The following values are calculated, not measured: Debye temperature and longitudinal speed of sound for 13 crystals of space group Imm2, obtained with PET-MAD-S 1.6 in UPET 0.3.1.

```
crystal        elastic Debye temperature (K)  longitudinal speed of sound (km/s)
Sc2AlGaN4                                853                                9.19
Zr2NbCN2                                 635                                7.54
Al3B2As3P2                               523                                6.98
Si2Ge3C                                  471                                6.42
Hf2Ta2NbC5                               519                                6.05
GaIn2N3                                  440                                6.01
AlW2Mo                                   379                                5.19
Be4HgSe4S                                356                                5.00
BeCd2SeS2                                277                                4.59
Ga3Sb2As                                 273                                4.24
Al2In6Sb2As5P                            245                                4.18
Ba4Cu4SbAsP2                             266                                4.11
Na3LiAgBr2Cl3                            246                                3.85
```

- The highest longitudinal speed of sound in the table belongs to Sc2AlGaN4 (9.19 km/s), and the lowest to Na3LiAgBr2Cl3 (3.85 km/s).
- The Debye temperature and the longitudinal speed of sound broadly rise together. Crystals with a higher Debye temperature mostly also have a higher longitudinal speed of sound.
- One departure from the trend: Hf2Ta2NbC5 has a higher Debye temperature than Si2Ge3C (519 K versus 471 K), while its longitudinal speed of sound is lower (6.05 km/s versus 6.42 km/s).
- A mean longitudinal speed of sound of 7.58 km/s is found for the 3 crystals that contain nitrogen, compared with 5.06 km/s for the remainder.

Calculations of this kind do not establish whether all of these crystals can actually be made, and some of them exist only on paper.